The table below holds the longitudinal speed of sound, elastic constant C11, Debye temperature and density of 11 crystals of two elements, obtained from SevenNet-l3i5 calculations performed in SevenNet.

```
crystal    structure  longitudinal speed of sound (km/s)  C11 (GPa)  elastic Debye temperature (K)  density (g/cm³)
InN        rock salt                                5.72      252.4                          452.5              8.2
Mn3Pt     Cu3Au type                                5.56      320.4                          379.1             12.1
FeIr3     Cu3Au type                                4.99      406.7                          375.6             19.0
FePt3     Cu3Au type                                4.94      400.8                          325.2             18.0
CuIr       NiAs type                                4.64      419.4                          304.1             15.6
ThN        rock salt                                4.82      284.6                          300.4             11.8
CdO           P6_3mc                                4.51      129.6                          234.6              6.2
GeSn     zinc blende                                3.71       73.6                          184.0              5.5
Th2Al         I4/mcm                                3.24      103.7                          165.9              9.6
MnAu3     Cu3Au type                                3.16      154.8                          156.1             15.9
Cd3Sb2         Pn-3m                                2.67       38.9                          114.4              5.9
```

Crystals with a higher elastic constant C11 tend to have a higher density as well. The trend does not hold for Mn3Pt and MnAu3. Although the elastic constant C11 of Mn3Pt is higher (320.4 GPa versus 154.8 GPa), its density, 12.1 g/cm³, is lower than that of MnAu3, 15.9 g/cm³. The comparison of CuIr with FePt3 shows the same kind of deviation, as CuIr has a higher elastic constant C11, 419.4 GPa compared with 400.8 GPa, and nevertheless a lower density, 15.6 g/cm³ compared with 18.0 g/cm³. With 19.0 g/cm³, FeIr3 shows the highest density. GeSn shows the lowest, with 5.5 g/cm³.